**Films that contain gallium and their ionisation energy, minimum direct gap and electron affinity**

The following table gives ionisation energy, minimum direct gap and electron affinity for 11 films that contain gallium. Each value is a calculated one. The method is PBEsol+D3(BJ), and the program is GPAW. All structures were first relaxed with r2SCAN. The calculations here used those structures.

```json
[
  {"crystal": "GaSb(110)", "crystal structure": "zinc blende", "film": "8.6 Å", "ionisation energy (eV)": 4.5, "minimum direct gap (eV)": 1.022, "electron affinity (eV)": 3.9},
  {"crystal": "Ga5As4P(100)", "crystal structure": "Imm2", "film": "7.9 Å", "ionisation energy (eV)": 5.0, "minimum direct gap (eV)": 1.088, "electron affinity (eV)": 3.9},
  {"crystal": "GaAs(110)", "crystal structure": "zinc blende", "film": "12.1 Å", "ionisation energy (eV)": 4.9, "minimum direct gap (eV)": 1.069, "electron affinity (eV)": 4.0},
  {"crystal": "Ga3Sb2As(100)", "crystal structure": "I-4m2", "film": "8.5 Å", "ionisation energy (eV)": 4.5, "minimum direct gap (eV)": 0.512, "electron affinity (eV)": 4.0},
  {"crystal": "Ga5As3P2(100)", "crystal structure": "Imm2", "film": "7.9 Å", "ionisation energy (eV)": 5.1, "minimum direct gap (eV)": 1.074, "electron affinity (eV)": 4.1},
  {"crystal": "Ga2AsP(11-20)", "crystal structure": "R3m", "film": "11.8 Å", "ionisation energy (eV)": 5.1, "minimum direct gap (eV)": 1.449, "electron affinity (eV)": 4.1},
  {"crystal": "Al4GaP5(100)", "crystal structure": "Imm2", "film": "7.8 Å", "ionisation energy (eV)": 5.7, "minimum direct gap (eV)": 1.399, "electron affinity (eV)": 4.3},
  {"crystal": "Ga2AsN(11-20)", "crystal structure": "P3m1", "film": "5.4 Å", "ionisation energy (eV)": 5.1, "minimum direct gap (eV)": 0.992, "electron affinity (eV)": 4.6},
  {"crystal": "Al3GaIn2As3P3(010)", "crystal structure": "Cm", "film": "6.1 Å", "ionisation energy (eV)": 5.3, "minimum direct gap (eV)": 0.597, "electron affinity (eV)": 4.8},
  {"crystal": "Ga6As5P(010)", "crystal structure": "Cm", "film": "6.0 Å", "ionisation energy (eV)": 5.2, "minimum direct gap (eV)": 0.653, "electron affinity (eV)": 4.9},
  {"crystal": "AlGa2As2P(010)", "crystal structure": "Cm", "film": "5.9 Å", "ionisation energy (eV)": 5.3, "minimum direct gap (eV)": 0.722, "electron affinity (eV)": 5.0}
]
```

In most cases, a higher ionisation energy comes with a larger electron affinity. Al4GaP5(100) and Ga6As5P(010) break the pattern. The ionisation energy is 5.7 eV for Al4GaP5(100) and 5.2 eV for Ga6As5P(010). The electron affinity is 4.3 eV for Al4GaP5(100) and 4.9 eV for Ga6As5P(010), so that of Al4GaP5(100) is smaller. Among these crystals, 3 contain aluminium. Their mean electron affinity is 4.7 eV. For the rest it is 4.2 eV.